Calculated surface energy, mean nearest-neighbour distance and ionisation energy for films with (11-20) faces

Calculations with PBE+D3 in CP2K gave the surface energy, mean nearest-neighbour distance and ionisation energy of 10 films with (11-20) faces, which are collected in the table.

```
crystal	crystal structure	film	surface energy (J/m²)	mean nearest-neighbour distance (Å)	ionisation energy (eV)
LaLuO3(11-20)	P3m1	3.8 Å	1.14	2.15	4.4
Si2GeSnC2(11-20)	P3m1	3.5 Å	0.80	1.93	4.5
GaInSbP(11-20)	R3m	6.4 Å	0.68	2.49	4.9
Ge2SnPb(11-20)	P3m1	8.9 Å	0.62	2.72	4.5
CdPbS2(11-20)	R-3m	8.0 Å	0.58	2.63	4.7
InSb(11-20)	wurtzite	4.7 Å	0.41	2.82	5.0
CdHgSeS(11-20)	R3m	8.6 Å	0.39	2.55	5.7
Ga2AsN(11-20)	R3m	7.3 Å	0.38	2.07	4.9
BaGeF6(11-20)	R-3m	3.7 Å	0.37	1.95	8.7
HgCdTe2(11-20)	P3m1	6.9 Å	0.27	2.81	5.2
```

The data indicate that a lower surface energy is usually found alongside a higher ionisation energy. Against the tendency, GaInSbP(11-20) shows a higher ionisation energy than CdPbS2(11-20) (4.9 eV against 4.7 eV) together with a higher surface energy (0.68 J/m² against 0.58 J/m²). The highest surface energy in the table is that of LaLuO3(11-20), at 1.14 J/m², and the lowest is that of HgCdTe2(11-20), at 0.27 J/m².